# Change in volume per atom and substitution energy in lead-doped crystals

The table lists the calculated change in volume per atom and substitution energy of 10 lead-doped crystals, obtained with r2SCAN in the unnamed code.

```
crystal     crystal structure                      defect  change in volume (%)  substitution energy (eV)
NaIn2TlC2               P-6m2  Pb-doped, cell of 24 atoms                 -0.69                      0.36
GeTe                      R3m  Pb-doped, cell of 54 atoms                  1.23                     -0.69
Y3InN4                 I4/mmm  Pb-doped, cell of 32 atoms                  1.46                      1.56
In3AgP2Se2              P-4m2  Pb-doped, cell of 32 atoms                  1.52                      1.60
Ag2O3                    Fdd2  Pb-doped, cell of 30 atoms                  1.53                     -2.41
CaF2                 fluorite  Pb-doped, cell of 48 atoms                  1.81                      5.31
Sc3In2N5                 C2/m  Pb-doped, cell of 30 atoms                  2.00                      2.82
Ga2S3                      Cc  Pb-doped, cell of 30 atoms                  3.82                      2.17
ZnS                    P6_3mc  Pb-doped, cell of 32 atoms                  3.93                      2.28
CaAl2O4                P2_1/m  Pb-doped, cell of 28 atoms                  7.21                      8.30
```

A larger change in volume per atom tends to go with a higher substitution energy. The tendency does not hold for Pb-doped Ag2O3 and Pb-doped NaIn2TlC2: the change in volume per atom of Pb-doped Ag2O3 is larger (1.53 % against -0.69 %), while its substitution energy is lower (-2.41 eV against 0.36 eV). A second deviation occurs between Pb-doped Ga2S3 and Pb-doped CaF2, where the larger change in volume per atom belongs to Pb-doped Ga2S3 (3.82 % against 1.81 %) but the substitution energy of Pb-doped Ga2S3, 2.17 eV, is lower than that of Pb-doped CaF2, 5.31 eV. The 4 crystals that contain indium have a mean change in volume per atom of 1.07 %, the others one of 3.25 %. The largest change in volume per atom, 7.21 %, belongs to Pb-doped CaAl2O4, the smallest, -0.69 %, to Pb-doped NaIn2TlC2. The energies refer to neutral defects and to the exchange of atoms with the pure elements.